# Calculated electron affinity, ionisation energy, minimum direct gap and surface energy of films with (100) faces

We calculated the electron affinity, ionisation energy, minimum direct gap and surface energy of 8 films with (100) faces with PBE, using GPAW, and list them in the following table.

```
crystal          crystal structure    film  electron affinity (eV)  ionisation energy (eV)  minimum direct gap (eV)  surface energy (J/m²)
BaSrZrHfO6(100)                I-4   8.8 Å                     2.2                    5.73                    3.650                    1.1
KMgSb(100)                  P4/nmm   9.7 Å                     2.6                    3.55                    0.981                    0.4
In3SbAsP(100)                 Imm2   4.4 Å                     3.8                    4.77                    0.965                    0.4
Ga3BiAs2(100)                I-4m2   8.5 Å                     4.0                    4.30                    0.275                    0.4
Pb4TeS3(100)                  C2/m  14.2 Å                     4.1                    5.41                    1.394                    0.3
AlIn2N3(100)                Cmc2_1   5.1 Å                     4.5                    4.78                    0.314                    1.5
Al2AsP(100)                  P-4m2  13.9 Å                     4.5                    5.44                    1.255                    0.8
SnO2(100)                   rutile  12.1 Å                     6.6                    8.00                    1.378                    1.1
```

- Values of ionisation energy range from 3.55 eV for KMgSb(100) to 8.00 eV for SnO2(100).
- In most cases, the larger the minimum direct gap, the higher the ionisation energy.
- KMgSb(100) runs against this trend: its minimum direct gap is larger than that of AlIn2N3(100) (0.981 eV against 0.314 eV), yet its ionisation energy is lower (3.55 eV against 4.78 eV).
- For Pb4TeS3(100) and SnO2(100), the minimum direct gap is almost the same, 1.394 eV and 1.378 eV, whereas the ionisation energy is clearly different, 5.41 eV and 8.00 eV.